## Data set on crystals of space group Pm-3n: density of states near the Fermi level and electron–phonon coupling constant

For 14 crystals of space group Pm-3n, the density of states near the Fermi level and electron–phonon coupling constant were computed with r2SCAN using the unnamed plane-wave code, and the results are collected in the following table.

```
crystal  DOS within 0.2 eV of the Fermi level (states/eV per atom)  electron–phonon coupling λ
Ta3Ir                                                        0.354                        0.21
Ti3Pt                                                        1.150                        0.79
AlMo3                                                        0.431                        0.33
Nb3Rh                                                        0.643                        0.42
Ta3Pd                                                        1.006                        1.13
Nb3Os                                                        0.610                        0.52
Ta3Rh                                                        0.438                        0.28
V3Co                                                         0.643                        0.26
Nb3Ir                                                        0.557                        0.48
Ta                                                           0.753                        0.39
Mo3Sn                                                        0.566                        0.47
NiMo3                                                        1.042                        1.18
V3Ni                                                         1.388                        0.86
Mo                                                           0.517                        0.42
```

The smallest electron–phonon coupling constant was calculated for Ta3Ir, 0.21, whereas NiMo3 reaches the largest electron–phonon coupling constant in the set, 1.18. The electron–phonon coupling constants roughly follow the densities of states near the Fermi level, with the larger electron–phonon coupling constants found mostly among the crystals of higher density of states near the Fermi level.

Compare V3Co and Mo: the density of states near the Fermi level is higher for V3Co (0.643 states/eV per atom against 0.517 states/eV per atom), whereas the electron–phonon coupling constant of V3Co is smaller (0.26 against 0.42). This does not follow the tendency. For Ta and Nb3Ir, the tendency is not followed either. Ta is found to have the higher density of states near the Fermi level of the two (0.753 states/eV per atom and 0.557 states/eV per atom, respectively), whereas the electron–phonon coupling constant calculated for Ta (0.39) is smaller than that calculated for Nb3Ir (0.48).